The density of states near the Fermi level and Fermi velocity of crystals that contain molybdenum, as calculated

Below, the density of states near the Fermi level and Fermi velocity are listed for 9 crystals that contain molybdenum. These values were obtained from calculations with SCAN in VASP 6.6.1. The crystal structures had been relaxed with r2SCAN before these calculations were made. The column with the mean atomic mass is given by the formula alone and is not a calculated result.

| crystal | structure | DOS within 0.2 eV of the Fermi level (states/eV per atom) | mean atomic mass (u) | mean Fermi velocity (×10⁵ m/s) |
|---|---|---|---|---|
| AlMoN2 | P-3m1 | 0.28 | 38 | 6.405 |
| HfMoCN | R3m | 0.37 | 75 | 5.397 |
| NbW2Mo | Pm | 0.40 | 139 | 7.912 |
| W2Mo | Fmmm | 0.45 | 155 | 8.152 |
| VMoC2 | R-3m | 0.55 | 43 | 5.346 |
| WMoC2 | R-3m | 0.55 | 76 | 6.494 |
| AlWMo2 | P2/m | 0.63 | 101 | 4.416 |
| TiNbMo2 | Imm2 | 0.81 | 83 | 4.373 |
| Pd2Mo | I4/mmm | 0.82 | 103 | 2.036 |

The Fermi velocity and the density of states near the Fermi level broadly run in opposite directions: the crystals with a higher Fermi velocity mostly have a lower density of states near the Fermi level. This does not hold for W2Mo and AlMoN2. The Fermi velocity of W2Mo is higher (8.152 ×10⁵ m/s against 6.405 ×10⁵ m/s), but its density of states near the Fermi level is higher, at 0.45 states/eV per atom against 0.28 states/eV per atom. WMoC2 and HfMoCN also depart from the tendency. Of the two, the higher Fermi velocity belongs to WMoC2 (6.494 ×10⁵ m/s versus 5.397 ×10⁵ m/s), whereas the density of states near the Fermi level of WMoC2, 0.55 states/eV per atom, is higher than the 0.37 states/eV per atom of HfMoCN. The mean Fermi velocity is 6.744 ×10⁵ m/s among the 4 crystals that contain tungsten and 4.711 ×10⁵ m/s among the others. The highest Fermi velocity in the table is found for W2Mo (8.152 ×10⁵ m/s), and the lowest for Pd2Mo (2.036 ×10⁵ m/s). The Fermi velocity is almost equal for AlMoN2 (6.405 ×10⁵ m/s) and WMoC2 (6.494 ×10⁵ m/s), whereas the density of states near the Fermi level differs clearly, at 0.28 states/eV per atom against 0.55 states/eV per atom.